Below are 8 crystals with the wurtzite structure with their lattice parameter c and density, as calculated using UPET with PET-MAD-S 1.6.

| crystal | c (Å) | density (g/cm³) |
|---|---|---|
| BN | 4.209 | 3.498 |
| BeO | 4.372 | 3.033 |
| AlN | 4.983 | 3.270 |
| ZnO | 5.215 | 5.725 |
| BeTe | 6.583 | 4.989 |
| GePb | 7.441 | 7.211 |
| HgTe | 7.648 | 7.655 |
| HfS | 8.145 | 8.629 |

Density and lattice parameter c tend to rise together here, with some exceptions. Against the tendency, BN shows a higher density than BeO (3.498 g/cm³ vs. 3.033 g/cm³), while its lattice parameter c is smaller (4.209 Å vs. 4.372 Å).